**Crystals of space group R-3m: effective electron mass and minimum direct gap**

Using VASP 6.6.1 at the LAK level, we calculated the effective electron mass and minimum direct gap of 8 crystals of space group R-3m. The values are listed below. The crystal structures had been relaxed with PBEsol before these calculations were carried out. The mean atomic mass is determined by the formula and does not depend on the calculations.

| crystal | mean atomic mass (u) | electron mass (mₑ) | minimum direct gap (eV) |
|---|---|---|---|
| Ca6As3P | 49.6 | 0.648 | 1.4 |
| RbScO2 | 40.6 | 0.609 | 4.3 |
| Sc3InN4 | 38.2 | 0.475 | 2.3 |
| GaAlN2 | 31.2 | 0.336 | 3.9 |
| RbTlO2 | 80.5 | 0.308 | 1.6 |
| SiGe | 50.4 | 0.284 | 1.2 |
| GaInN2 | 53.1 | 0.267 | 1.7 |
| CdPb3Te4 | 155.6 | 0.146 | 1.2 |

If the crystals are compared in pairs, the one with the larger minimum direct gap usually has the lower mean atomic mass. The trend does not hold everywhere. Compare RbTlO2 and SiGe, with a minimum direct gap of 1.6 eV and 1.2 eV respectively. Although RbTlO2 has the larger minimum direct gap, its mean atomic mass of 80.5 u is higher than the 50.4 u found for SiGe.